### Band gaps calculated for crystals that contain scandium

Listed here are 11 crystals that contain scandium together with their band gaps, which were obtained from r2SCAN calculations in VASP. Before these calculations, the structures had been relaxed with PBEsol. The column of mean atomic masses is derived from the formulas rather than computed.

```
crystal      structure  band gap (eV)  mean atomic mass (u)
ScRh         CsCl type          0.000                    74
GdScIr4          F-43m          0.000                   162
ScAl2Sb3         P-6m2          0.000                    77
ScMn2Sb2         P-3m1          0.000                    80
ScSe         NiAs type          0.000                    62
ScGaCu2O4        P-3m1          1.405                    38
LiScTe2            R3m          1.510                    77
Y2ScAlO6        P4/mmm          2.922                    35
ScGa2InB4N8         C2          2.969                    28
La2ScAlO6        Fm-3m          3.710                    45
MgSc4ZnO8        F-43m          4.248                    28
```

There is a general tendency for the mean atomic mass to be lower where the band gap is larger. An exception is LiScTe2: its band gap (1.510 eV) is larger than that of ScSe (0.000 eV), yet its mean atomic mass, 77 u, is higher than that of ScSe (62 u). The tendency is also broken by La2ScAlO6 and Y2ScAlO6, since La2ScAlO6, despite its larger band gap (3.710 eV, compared with 2.922 eV for Y2ScAlO6), has a mean atomic mass of 45 u, which is higher than the 35 u of Y2ScAlO6. On average, crystals that contain oxygen (4 of them) show a band gap of 3.071 eV, and the others one of 0.640 eV.